Listed below are the change in volume per atom and distance to the site's neighbours of 8 point defects in crystals that contain oxygen, as calculated with PBEsol using the unnamed code.

| crystal | crystal structure | defect | change in volume (%) | mean distance to neighbours (Å) |
|---|---|---|---|---|
| RuO2 | rutile | 12.5% Zr | 3.1 | 2.07 |
| ZrO2 | P4_2/nmc | Pd-doped, cell of 48 atoms | 0.5 | 2.01 |
| WO3 | P6/mmm | 11.1% Cu | −0.1 | 1.91 |
| SnO2 | rutile | 25% Pd | −3.4 | 2.01 |
| TiW2MoO8 | Cm | 12.5% N | 5.9 | 1.96 |
| Ti3Pb2O8 | C2/m | Ga-doped, cell of 26 atoms | 0.0 | 1.86 |
| Ca3NbO4 | Pm-3m | Na-doped, cell of 32 atoms | −1.0 | 2.32 |
| Na2Al3AgO6 | C2/m | Pb-doped, cell of 48 atoms | 4.3 | 2.24 |

When the crystals are compared by change in volume per atom, no consistent trend in the distance to the site's neighbours is observed. Of the crystals listed, Na-doped Ca3NbO4 has the largest distance to the site's neighbours (2.32 Å) and Ga-doped Ti3Pb2O8 the smallest distance to the site's neighbours (1.86 Å).